## Calculated change in volume per atom, distance to the site's neighbours and density of states near the Fermi level of point defects in crystals that contain antimony

The table lists the change in volume per atom, distance to the site's neighbours and density of states near the Fermi level of 8 point defects in crystals that contain antimony, all calculated with r2SCAN in the unnamed code.

| crystal | crystal structure | defect | change in volume (%) | mean distance to neighbours (Å) | DOS within 0.4 eV of the Fermi level (states/eV per atom) |
|---|---|---|---|---|---|
| Sr4Sn2BiSbP4 | I4mm | Ca-doped, cell of 24 atoms | -1.24 | 3.10 | 0.259 |
| Mg6CuSb | Amm2 | 4.17% Cd | -0.78 | 3.10 | 0.297 |
| LaPd2Sb2 | P4/nmm | 25% Pb | 1.16 | 2.76 | 0.429 |
| PtSb2 | Pa-3 | Si-doped, cell of 48 atoms | -0.85 | 2.57 | 0.151 |
| CaZn2Sb2 | P-3m1 | Al-doped, cell of 30 atoms | 0.54 | 2.70 | 0.123 |
| Ga2BiSb | R3m | 25% Te | 1.26 | 2.78 | 0.182 |
| Ga4In2Sb5As | Pm | 10% Sn | -0.35 | 2.72 | 0.112 |
| LaZnSbS | P4/nmm | Zr-doped, cell of 32 atoms | -1.48 | 2.49 | 0.084 |

- Nearly equal in distance to the site's neighbours, at 2.76 Å and 2.78 Å, LaPd2Sb2 with 25% Pb and Ga2BiSb with 25% Te still differ clearly in density of states near the Fermi level, at 0.429 states/eV per atom and 0.182 states/eV per atom.
- Where the distance to the site's neighbours is larger, the density of states near the Fermi level is usually higher too.
- The tendency does not hold for Ca-doped Sr4Sn2BiSbP4 and LaPd2Sb2 with 25% Pb. Of the two, Ca-doped Sr4Sn2BiSbP4 has the larger distance to the site's neighbours (3.10 Å against 2.76 Å), while its density of states near the Fermi level is lower: 0.259 states/eV per atom against 0.429 states/eV per atom.